Using VASP with r2SCAN, we computed the band gaps of 14 crystals that contain antimony. The results are listed in the table. All crystals had first been relaxed with LDA, and these structures were then used for the calculations. The column with the mean atomic mass was added from the formulas and was not an output of the calculations.

| crystal | band gap (eV) | mean atomic mass (u) |
|---|---|---|
| GaInSbAs (R3m) | 0.000 | 95 |
| LaPd2Sb2 (P4/nmm) | 0.000 | 119 |
| Al6Sb2As3P (Pmm2) | 1.125 | 55 |
| Ga5Sb4As (R3m) | 0.000 | 91 |
| Ga4Sb2AsP (Ama2) | 0.389 | 79 |
| B3SbAsP (P3m1) | 0.536 | 43 |
| VSbO5 (Amm2) | 0.575 | 36 |
| CdCoSb2S2 (Pm) | 0.000 | 80 |
| In3SbAsP (Imm2) | 0.351 | 95 |
| MnSiSb2 (P3m1) | 0.000 | 82 |
| LiZnSb (P6_3mc) | 0.779 | 65 |
| WSb2O6 (Aea2) | 1.307 | 58 |
| Al5InSb6 (P31m) | 1.242 | 82 |
| GaInSb2 (R3m) | 0.000 | 107 |

- Crystals with a higher mean atomic mass tended to have a smaller band gap.
- Al5InSb6 and B3SbAsP went against this. With 82 u, Al5InSb6 had a higher mean atomic mass than B3SbAsP, which had 43 u. Even so, the band gap of Al5InSb6, 1.242 eV, was larger than that of B3SbAsP, 0.536 eV.
- In3SbAsP and CdCoSb2S2 likewise went against the tendency. In our results In3SbAsP showed the higher mean atomic mass (95 u versus 80 u) together with a larger band gap (0.351 eV versus 0.000 eV).
- Splitting the table into the 4 crystals that contain gallium and the rest gave a mean band gap of 0.097 eV for the first group and 0.592 eV for the second.